For 7 molybdenum-doped crystals, the table gives the distance to the site's neighbours, density of states near the Fermi level, substitution energy and change in volume per atom, as calculated with r2SCAN in the unnamed code.

| crystal | crystal structure | defect | mean distance to neighbours (Å) | DOS within 0.4 eV of the Fermi level (states/eV per atom) | substitution energy (eV) | change in volume (%) |
|---|---|---|---|---|---|---|
| WB4 | Immm | Mo-doped, +1.5% biaxial strain in the (001) plane, cell of 30 atoms | 2.29 | 0.10 | -0.262 | 0.0 |
| W2Si3Ge | Cmmm | Mo-doped, cell of 24 atoms | 2.62 | 0.13 | -0.487 | 0.0 |
| TaNb5N6 | Cm | Mo-doped, cell of 36 atoms | 2.19 | 0.15 | 1.878 | -0.3 |
| ZrHfC2 | R-3m | Mo-doped, +1% biaxial strain in the (0001) plane, cell of 32 atoms | 2.28 | 0.19 | 2.303 | -0.9 |
| V2N3 | P-3m1 | Mo-doped, cell of 35 atoms | 2.07 | 0.45 | 1.241 | 1.0 |
| TaBe2 | cubic Laves | Mo-doped, cell of 24 atoms | 2.70 | 0.53 | -0.500 | -1.2 |
| TaCr2 | cubic Laves | Mo-doped, cell of 24 atoms | 2.50 | 0.96 | 0.162 | 1.6 |

The highest substitution energy belongs to Mo-doped ZrHfC2, at 2.303 eV. The lowest belongs to Mo-doped TaBe2, at -0.500 eV. The substitution energy tends to be lower where the distance to the site's neighbours is larger. An exception: the distance to the site's neighbours of Mo-doped ZrHfC2 is larger than that of Mo-doped V2N3 (2.28 Å against 2.07 Å), but its substitution energy is higher (2.303 eV against 1.241 eV). Mo-doped WB4 and Mo-doped ZrHfC2 have nearly the same distance to the site's neighbours (2.29 Å and 2.28 Å) but clearly different substitution energies: -0.262 eV and 2.303 eV. Each defect is neutral, and any atom added or removed is exchanged with its pure element.